## Distance to the site's neighbours, change in volume per atom and substitution energy in phosphorus-doped crystals

This table covers 8 phosphorus-doped crystals. Its columns give the distance to the site's neighbours, change in volume per atom and substitution energy. The numbers come from PBEsol calculations run in VASP.

\begin{tabular}{lrrrrr}
\hline
crystal & crystal structure & defect & mean distance to neighbours (Å) & change in volume (\%) & substitution energy (eV) \\
\hline
NaNO2 & Imm2 & P-doped, cell of 32 atoms & 1.5284 & 3.502 & 3.78 \\
InCo3SnS2 & R-3m & P-doped, cell of 28 atoms & 2.4309 & -1.804 & 0.79 \\
Si3C & P-4m2 & P-doped, +1.2\% biaxial strain in the (001) plane, cell of 32 atoms & 2.2643 & -0.763 & -0.93 \\
K2Se & I4/mmm & P-doped, +1.5\% biaxial strain in the (001) plane, cell of 24 atoms & 3.3343 & -0.154 & 3.31 \\
TiSi4C5 & R3m & P-doped, cell of 40 atoms & 1.8397 & -0.447 & 0.86 \\
RuGe & P2\_13 & P-doped, cell of 32 atoms & 2.7640 & -0.233 & -0.35 \\
MgTe & wurtzite & P-doped, cell of 36 atoms & 2.4872 & -1.728 & 2.10 \\
Cu2GeSe2S & Cmc2\_1 & P-doped, cell of 36 atoms & 2.2623 & -0.304 & 0.34 \\
\hline
\end{tabular}

Which crystal has the largest distance to the site's neighbours? The answer is P-doped K2Se, with 3.3343 Å. The smallest distance to the site's neighbours is found for P-doped NaNO2, with 1.5284 Å. Sorting the crystals by distance to the site's neighbours does not sort them by substitution energy. No clear link between the two appears here. Each defect is neutral. Any atom that is added or removed is exchanged with its pure element.